We computed the density and volume per atom of 10 crystals that contain aluminium at the PBE level in CP2K 2026.2, and the table gathers the values. The mean atomic mass listed alongside is simply derived from each formula.

| crystal | structure | mean atomic mass (u) | density (g/cm³) | volume per atom (Å³) |
|---|---|---|---|---|
| Al2BiSb | R3m | 96 | 5.034 | 31.7 |
| ZnAlIn | P4mm | 69 | 5.442 | 21.1 |
| Al6Co2RhRu3 | Cm | 57 | 7.350 | 12.9 |
| TiTa2Al9 | Fmmm | 54 | 5.681 | 15.9 |
| AlGaIn2N4 | Fmm2 | 48 | 5.843 | 13.6 |
| Al8NiCuMo2 | P4/mmm | 44 | 4.161 | 17.6 |
| YAl2Ga4AsN8 | I-4m2 | 38 | 4.913 | 12.9 |
| GaAlN2 | P4/mmm | 31 | 5.654 | 9.2 |
| GaAlN2 | R-3m | 31 | 5.666 | 9.1 |
| Al2Ge2O7 | C2/c | 28 | 3.938 | 11.9 |

Al2BiSb has the largest volume per atom in the table, at 31.7 Å³, and GaAlN2 (R-3m) has the smallest volume per atom, at 9.1 Å³. As a rule, though not a strict one, the volume per atom increases along with the mean atomic mass. One exception is given by Al6Co2RhRu3 and Al8NiCuMo2: the mean atomic mass is higher for Al6Co2RhRu3 (57 u) than for Al8NiCuMo2 (44 u), while the volume per atom is smaller for Al6Co2RhRu3 (12.9 Å³) than for Al8NiCuMo2 (17.6 Å³). Splitting the table, we find a mean volume per atom of 11.2 Å³ for the 4 crystals that contain gallium and of 18.5 Å³ for all others.